### Calculated Debye temperature, formation energy and estimated Vickers hardness of crystals that contain nitrogen

Below you will find 7 crystals that contain nitrogen, together with their Debye temperature, formation energy and estimated Vickers hardness. These numbers were calculated using CP2K and PBE+D3(BJ).

```
crystal    structure  elastic Debye temperature (K)  formation energy (eV/atom)  estimated Vickers hardness (GPa)
AlN         wurtzite                         929.59                      -1.553                              18.7
AlN      zinc blende                         928.69                      -1.529                              18.6
GaN      zinc blende                         601.94                      -0.587                              15.3
GaIn2N3        I-4m2                         419.31                      -0.109                               9.3
InN         wurtzite                         367.71                      -0.002                               7.8
In2PN          P-4m2                         302.99                       0.037                               5.2
Sn3N4         P6_3/m                         291.79                       0.378                               4.3
```

The formation energy ranges from -1.553 eV/atom for AlN (wurtzite) up to 0.378 eV/atom for Sn3N4. If we sort the crystals by formation energy, we get exactly the reverse of the order by estimated Vickers hardness, with no exceptions.